**Volume per atom, density and formation energy for a set of crystals that contain aluminium**

The following 10 crystals that contain aluminium were calculated with PBEsol in Quantum ESPRESSO, and the table gives their volume per atom, density and formation energy.

```
crystal     structure  volume per atom (Å³)  density (g/cm³)  formation energy (eV/atom)
AlIn3Sb2P2        R3m                 28.46              4.9                     -0.0907
AlIn2Sb2N        Imm2                 24.35              5.8                     -0.0427
Al3AsSe3          R3m                 21.83              4.3                     -0.0584
LiHfAlPd        F-43m                 15.42              8.6                     -0.6278
AlW3            Fm-3m                 15.33             15.7                      0.1571
Al3Ru           P-6m2                 15.08              5.0                     -0.1876
AlGa3In4N8        P-4                 13.13              6.4                     -0.3914
Al3NiRhIr        P3m1                 12.89              9.3                     -0.8516
AlAgO2          I-42d                 12.56              5.5                     -1.8843
Sc2AlInO6       P-6m2                 11.61              4.7                     -2.8783
```

Crystals with a higher formation energy tend to have a larger volume per atom as well, though not in every case. AlW3 and AlIn3Sb2P2 do not follow this tendency. AlW3 has the higher formation energy (0.1571 eV/atom against -0.0907 eV/atom), but its volume per atom (15.33 Å³) is smaller than that of AlIn3Sb2P2 (28.46 Å³). At the upper end of the volume per atom range is AlIn3Sb2P2 with 28.46 Å³. At the lower end is Sc2AlInO6 with 11.61 Å³.